Using SevenNet and SevenNet-0, I worked out the surface energy and mean nearest-neighbour distance of 7 films with (110) faces that contain phosphorus. The results are gathered in the table.

```
crystal,crystal structure,film,surface energy (J/m²),mean nearest-neighbour distance (Å)
GaP(110),zinc blende,13.5 Å,0.7,2.359
BP(110),zinc blende,19.2 Å,1.3,1.941
ZnSnP2(110),I-42d,4.0 Å,0.4,2.391
ZnSiP2(110),I-42d,17.2 Å,0.6,2.275
Ba3ZnP2S(110),P4/mmm,13.2 Å,0.3,2.767
MgGeP2(110),I-42d,6.1 Å,0.7,2.351
ZnGeP2(110),I-42d,7.8 Å,0.6,2.326
```

- Crystals with a larger mean nearest-neighbour distance mostly turn out to have a lower surface energy.
- GaP(110) and ZnSiP2(110) break the pattern. With 2.359 Å, GaP(110) has the larger mean nearest-neighbour distance (against 2.275 Å for ZnSiP2(110)), while its surface energy of 0.7 J/m² is higher than the 0.6 J/m² of ZnSiP2(110).
- Of all the crystals in the table, Ba3ZnP2S(110) has the largest mean nearest-neighbour distance, 2.767 Å. The smallest mean nearest-neighbour distance, 1.941 Å, belongs to BP(110).